Here are 7 crystals that contain magnesium together with their net spin moment per atom and degree of spin polarisation near the Fermi level. These values are calculated, not measured: the method is PBEsol, and the program is FLEUR. The atomic positions and cell shapes were taken from a relaxation with PBE. Unlike the other columns, the mean atomic mass was not calculated with the method above but worked out from the formula.

```
crystal            structure  net moment per atom (μB)  degree of spin polarisation (%)  mean atomic mass (u)
MgCrO3      cubic perovskite                       0.4                             85.4                    25
MgCoO2                  R-3m                       0.8                            100.0                    29
Mg2Co              CdI2 type                       0.4                             52.4                    36
MgMn2Al4Ni              Pmmm                       0.5                              1.9                    38
MgFeCo2               P4/mmm                       1.2                             40.0                    50
Y4MgScFe2               R-3m                       0.3                             47.0                    67
MgVHg6                 P-6m2                       0.4                             39.5                   160
```

Now compare degree of spin polarisation near the Fermi level with mean atomic mass. On the whole, the crystals with a higher degree of spin polarisation near the Fermi level are the ones whose mean atomic mass is lower. An exception appears with Y4MgScFe2 and MgMn2Al4Ni. Although Y4MgScFe2 has the higher degree of spin polarisation near the Fermi level (47.0 % against 1.9 %), its mean atomic mass of 67 u is higher than the 38 u of MgMn2Al4Ni. If we sort by degree of spin polarisation near the Fermi level, MgCoO2 comes out on top with 100.0 % and MgMn2Al4Ni ends up last with 1.9 %.